This table contains 7 crystals that contain selenium. Their band gaps were computed in VASP 6.6.1 with SCAN. The structures used here had been relaxed beforehand with PBE. It should be kept in mind that the mean atomic mass is given by the formula alone.

| crystal | mean atomic mass (u) | band gap (eV) |
|---|---|---|
| SnPbSeS (P4/mmm) | 109 | 0.0 |
| Mg4TeSe3 (P-43m) | 58 | 2.6 |
| Cd6Te5Se (P31m) | 116 | 0.8 |
| Ti3Se2O4 (C2) | 41 | 1.6 |
| ZrPbSe3 (P4mm) | 107 | 1.1 |
| Zn6TeSe2S3 (P3m1) | 65 | 0.5 |
| BeCd2Se2S (Imm2) | 71 | 1.5 |

The smallest band gap was calculated for SnPbSeS and the largest for Mg4TeSe3, with values of 0.0 eV and 2.6 eV respectively. A tendency is seen for the band gap to fall as the mean atomic mass rises: a higher mean atomic mass mostly goes with a smaller band gap. An exception is found in ZrPbSe3 and Zn6TeSe2S3: the mean atomic mass of ZrPbSe3 is higher (107 u against 65 u), yet its band gap is larger (1.1 eV against 0.5 eV). Although SnPbSeS and ZrPbSe3 have almost equal mean atomic masses (109 u and 107 u), their band gaps are clearly different, at 0.0 eV and 1.1 eV. Among the crystals, 3 contain sulfur. Their mean band gap is 0.7 eV, against 1.5 eV for the remainder.